Point defects in crystals that contain titanium: outward shift of the neighbours and maximum shift of a host atom

The workflow computed outward shift of the neighbours and maximum shift of a host atom for 7 point defects in crystals that contain titanium. It used PBEsol as the method and VASP 6.6.1 as the program. The results are collected in the following table.

| crystal | crystal structure | defect | mean outward shift of neighbours (Å) | max. shift of a host atom (Å) |
|---|---|---|---|---|
| TiH2 | I4/mmm | Ti vacancy, +1.6% biaxial strain in the (001) plane, cell of 23 atoms | −0.010 | 0.02 |
| TiSeS | – | Ti vacancy, sheet, cell of 35 atoms | 0.094 | 0.27 |
| HfTiCN | R3m | N vacancy (next to 3 Hf and 3 Ti), cell of 31 atoms | 0.046 | 0.08 |
| TiMoN2 | Pmm2 | Ti vacancy, cell of 31 atoms | 0.102 | 0.15 |
| ZrHfTiN3 | I4mm | Hf-on-Ti antisite, cell of 30 atoms | 0.017 | 0.05 |
| Ti2NiMo | Heusler | Ti-on-Ni antisite, cell of 32 atoms | 0.063 | 0.06 |
| BaSr7Ti8O24 | Pm-3m | O vacancy (site 1 of 2), cell of 39 atoms | 0.096 | 0.28 |

The maximum shift of a host atom is largest for the O vacancy in BaSr7Ti8O24 (0.28 Å) and smallest for the Ti vacancy in TiH2 (0.02 Å). Crystals with a larger outward shift of the neighbours mostly have a larger maximum shift of a host atom as well. The tendency does not hold for every pair. For the Ti vacancy in TiMoN2, the outward shift of the neighbours is larger than for the Ti vacancy in TiSeS (0.102 Å and 0.094 Å), but the maximum shift of a host atom is smaller (0.15 Å and 0.27 Å).